**Calculated minimum direct gap, electron affinity and ionisation energy of films that contain aluminium**

Calculations with PBE+D2 in Quantum ESPRESSO supply the minimum direct gap, electron affinity and ionisation energy of the 6 films that contain aluminium gathered in the following table. All structures had first been relaxed with PBEsol.

| crystal | crystal structure | film | minimum direct gap (eV) | electron affinity (eV) | ionisation energy (eV) |
|---|---|---|---|---|---|
| AlSb(10-10) | wurtzite | 15.1 Å | 1.1 | 3.8 | 4.81 |
| Al2SbAs(11-20) | P3m1 | 10.4 Å | 1.3 | 4.0 | 5.00 |
| Al2SbP(11-20) | R3m | 8.2 Å | 1.2 | 4.2 | 5.14 |
| NaLiAl2O4(010) | C2/m | 7.1 Å | 3.1 | 2.1 | 5.25 |
| Al3P2N(11-20) | P3m1 | 7.2 Å | 1.7 | 4.0 | 5.53 |
| AlN(11-20) | wurtzite | 9.3 Å | 3.0 | 2.8 | 5.84 |

Between AlSb(10-10) and NaLiAl2O4(010) lies the full spread in minimum direct gap, from 1.1 eV to 3.1 eV. Where the ionisation energy is higher, the minimum direct gap is usually larger too. One exception is Al2SbP(11-20): its ionisation energy is higher than that of Al2SbAs(11-20) (5.14 eV against 5.00 eV), yet its minimum direct gap, 1.2 eV, is smaller than that of Al2SbAs(11-20), 1.3 eV.